# Density of states near the Fermi level, mean nearest-neighbour distance and surface energy of films with (101) faces

This table holds density of states near the Fermi level, mean nearest-neighbour distance and surface energy for 9 films with (101) faces, all calculated in GPAW at the PBEsol level.

| crystal | crystal structure | film | DOS within 0.2 eV of the Fermi level (states/eV per atom) | mean nearest-neighbour distance (Å) | surface energy (J/m²) |
|---|---|---|---|---|---|
| Ba2Mg(101) | I4/mcm | 8.4 Å | 1.67 | 3.5587 | 0.37 |
| PtGe4(101) | P4/nbm | 7.6 Å | 0.30 | 2.5163 | 0.72 |
| MnSn2(101) | I4/mcm | 4.1 Å | 0.66 | 2.6286 | 0.96 |
| HfTaO4(101) | P4/mmm | 11.5 Å | 0.55 | 2.0872 | 1.02 |
| BaCo2As2(101) | I4/mmm | 11.1 Å | 0.83 | 2.4549 | 1.04 |
| CaCo2As2(101) | I4/mmm | 7.4 Å | 0.60 | 2.3788 | 1.18 |
| WSi2(101) | I4/mmm | 8.9 Å | 0.44 | 2.5507 | 2.43 |
| Co2B(101) | I4/mcm | 6.4 Å | 1.23 | 2.0401 | 3.14 |
| W2B(101) | I4/mcm | 3.6 Å | 0.73 | 2.1612 | 3.59 |

Mean nearest-neighbour distance ranges from 2.0401 Å for Co2B(101) to 3.5587 Å for Ba2Mg(101). Mean nearest-neighbour distance and surface energy tend to move in opposite directions: where mean nearest-neighbour distance is larger, surface energy is usually lower. WSi2(101) and HfTaO4(101) break the pattern. Mean nearest-neighbour distance: 2.5507 Å for WSi2(101), 2.0872 Å for HfTaO4(101). Surface energy: 2.43 J/m² for WSi2(101), 1.02 J/m² for HfTaO4(101), so the surface energy of WSi2(101) is higher. The mean nearest-neighbour distance of PtGe4(101) and WSi2(101) is almost equal, 2.5163 Å and 2.5507 Å. Their surface energy differs clearly: 0.72 J/m² against 2.43 J/m².